Each row is one of 10 point defects in crystals that contain sulfur. The columns give the substitution energy and maximum gap near the Fermi level. These are calculated values, obtained with PBEsol in the unnamed plane-wave code.

| crystal | crystal structure | defect | substitution energy (eV) | max. gap near the Fermi level (eV) |
|---|---|---|---|---|
| CuInS2 | I-42d | Hf-doped, cell of 32 atoms | -0.88 | 0.2 |
| Pb7Te2S5 | C2/m | Sb-doped, cell of 28 atoms | 1.13 | 0.3 |
| CdCu2GeS4 | Pmn2_1 | As-doped, cell of 32 atoms | 1.50 | 0.3 |
| In2S3 | R-3c | Y-doped, cell of 30 atoms | -3.54 | 0.7 |
| NaCrS2 | R-3m | Br-doped, cell of 28 atoms | 0.82 | 0.8 |
| In2SeS | – | Sb-doped, sheet, cell of 32 atoms | 2.19 | 1.1 |
| AlAgS2 | P3m1 | Hg-doped, cell of 36 atoms | 3.56 | 1.3 |
| ZnAg2SiS4 | Pc | Cl-doped, cell of 32 atoms | 1.55 | 1.4 |
| CuCSN | R3m | Sb-doped, cell of 32 atoms | 1.86 | 1.5 |
| ZnS | zinc blende | Mo-doped, cell of 32 atoms | 3.61 | 1.9 |

The maximum gap near the Fermi level is largest for Mo-doped ZnS and smallest for Hf-doped CuInS2. The values are 1.9 eV and 0.2 eV. The table shows a trend. Where the maximum gap near the Fermi level is larger, the substitution energy is mostly higher. The trend does not hold for Br-doped NaCrS2 and As-doped CdCu2GeS4. Maximum gap near the Fermi level: 0.8 eV for Br-doped NaCrS2, 0.3 eV for As-doped CdCu2GeS4. Substitution energy: 0.82 eV for Br-doped NaCrS2, 1.50 eV for As-doped CdCu2GeS4. So Br-doped NaCrS2 has the larger maximum gap near the Fermi level, but its substitution energy is lower. Cl-doped ZnAg2SiS4 and Sb-doped In2SeS are another exception. Cl-doped ZnAg2SiS4 has the larger maximum gap near the Fermi level (1.4 eV against 1.1 eV), but its substitution energy is lower: 1.55 eV against 2.19 eV. The defects listed have no charge. Their energies use the pure elements as the source and sink of atoms.